Calculations with LAK in VASP provide the formation energy, density and maximum zone-centre phonon frequency without LO shift of the 6 crystals that contain calcium compiled below.

```json
[
  {"crystal": "CaS (rock salt)", "formation energy (eV/atom)": -2.47, "density (g/cm³)": 2.5, "max. phonon at Γ, no LO shift (cm⁻¹)": 234.5},
  {"crystal": "Ca3SbAs (Pmm2)", "formation energy (eV/atom)": -1.00, "density (g/cm³)": 2.8, "max. phonon at Γ, no LO shift (cm⁻¹)": 236.5},
  {"crystal": "Ca2NF (P-3m1)", "formation energy (eV/atom)": -2.13, "density (g/cm³)": 3.0, "max. phonon at Γ, no LO shift (cm⁻¹)": 539.5},
  {"crystal": "K2Ca2BiAs (P4mm)", "formation energy (eV/atom)": -0.82, "density (g/cm³)": 3.3, "max. phonon at Γ, no LO shift (cm⁻¹)": 229.0},
  {"crystal": "Ca2TiSnO6 (Fm-3m)", "formation energy (eV/atom)": -2.92, "density (g/cm³)": 4.6, "max. phonon at Γ, no LO shift (cm⁻¹)": 890.7},
  {"crystal": "Ca2AuN (Heusler)", "formation energy (eV/atom)": -0.33, "density (g/cm³)": 6.2, "max. phonon at Γ, no LO shift (cm⁻¹)": 232.1}
]
```

Among the entries, the highest maximum zone-centre phonon frequency without LO shift belongs to Ca2TiSnO6, at 890.7 cm⁻¹, and the lowest to K2Ca2BiAs, at 229.0 cm⁻¹. In most cases, the maximum zone-centre phonon frequency without LO shift is lower where the formation energy is higher. The tendency does not hold for Ca3SbAs relative to CaS: with -1.00 eV/atom against -2.47 eV/atom, Ca3SbAs has the higher formation energy, but its maximum zone-centre phonon frequency without LO shift of 236.5 cm⁻¹ is higher than that of CaS, 234.5 cm⁻¹.